# Computed values of Debye temperature, elastic constant C13 and shear modulus for crystals that contain sulfur

For this report I calculated the Debye temperature, elastic constant C13 and shear modulus of 11 crystals that contain sulfur with PET-MAD-S 1.6, using UPET 0.3.1, and the results are collected in the table.

| crystal | structure | elastic Debye temperature (K) | C13 (GPa) | shear modulus (GPa) |
|---|---|---|---|---|
| Ba2Na2CS | P-6m2 | 211.2 | 13.5 | 14 |
| B2TeS2 | I4_1md | 502.1 | 27.9 | 65 |
| Zn3Cd3Se2S4 | P3m1 | 245.3 | 42.6 | 21 |
| Zn3Cd5SeS7 | R3m | 240.7 | 43.1 | 20 |
| GaCuSeS | P3m1 | 279.7 | 43.6 | 26 |
| Zn5Se4S | I-4m2 | 291.7 | 50.3 | 31 |
| In2CuAsS2 | I-4m2 | 263.8 | 52.2 | 26 |
| GaCuSeS | P-4 | 304.9 | 57.9 | 31 |
| Zn3Be2SeS4 | I-4m2 | 424.4 | 61.3 | 44 |
| Be5TeS4 | I-4m2 | 552.6 | 62.3 | 56 |
| Ga2CS | R-3m | 530.8 | 70.8 | 83 |

- The elastic constant C13 ranges from 13.5 GPa for Ba2Na2CS to 70.8 GPa for Ga2CS.
- When I compared the elastic constant C13 with the Debye temperature, a higher elastic constant C13 was most of the time linked to a higher Debye temperature.
- I noticed at least one case that does not fit. With 52.2 GPa, the elastic constant C13 of In2CuAsS2 is higher than the 27.9 GPa of B2TeS2, but the Debye temperature of In2CuAsS2 is lower, at 263.8 K against 502.1 K.